# Calculated Debye temperature, formation energy and lattice parameter a of crystals of space group Pn-3m

The following 7 crystals of space group Pn-3m are shown with Debye temperature, formation energy and lattice parameter a. The calculations used PBEsol and were run in VASP. The mean atomic mass is fixed by the formula. It is not an output of the calculations.

| crystal | elastic Debye temperature (K) | formation energy (eV/atom) | mean atomic mass (u) | a (Å) |
|---|---|---|---|---|
| Cd3Sb2 | 93.0 | 0.150 | 116.15 | 6.71 |
| Al3GaAu2 | 273.0 | −0.404 | 90.77 | 6.01 |
| Na3LiTe2 | 198.2 | −0.894 | 55.19 | 7.10 |
| NaLi3Te2 | 229.6 | −0.948 | 49.84 | 6.71 |
| Ca3MgGe2 | 284.0 | −0.497 | 48.30 | 6.96 |
| KNa3O2 | 321.0 | −1.129 | 23.34 | 5.80 |
| NaLi3S2 | 443.9 | −1.215 | 17.99 | 5.94 |

The Debye temperature ranges from 93.0 K for Cd3Sb2 to 443.9 K for NaLi3S2. Most pairs of crystals follow one pattern. The one with the higher Debye temperature has the lower mean atomic mass. This does not hold for Al3GaAu2 and Na3LiTe2. Al3GaAu2 has the higher Debye temperature of the two, 273.0 K against 198.2 K. Its mean atomic mass of 90.77 u is higher than the 55.19 u of Na3LiTe2.